Here are 7 crystals that contain titanium with their volume per atom and bulk modulus. The values come from WC calculations run in GPAW. The mean atomic mass isn't a calculated result. It follows directly from the formula.

```
crystal                    volume per atom (Å³)  mean atomic mass (u)  bulk modulus (GPa)
MgTiO3 (cubic perovskite)                 11.04                    24               194.5
TiMo (Cmmm)                               15.47                    72               188.8
Ti3Sn (Cu3Au type)                        17.41                    66               123.6
TiC (zinc blende)                         12.89                    30               174.4
TiInAu (half-Heusler)                     20.41                   120               120.3
TiMo (CsCl type)                          15.34                    72               185.3
TiSiO4 (F-43m)                            20.75                    23               116.1
```

TiSiO4 has the largest volume per atom in the table (20.75 Å³), and MgTiO3 has the smallest volume per atom (11.04 Å³). Crystals with a higher bulk modulus mostly have a smaller volume per atom, though not in every case. One exception is TiMo (Cmmm) compared with TiC: the bulk modulus of TiMo (Cmmm) is higher (188.8 GPa against 174.4 GPa), but its volume per atom is larger, at 15.47 Å³ against 12.89 Å³.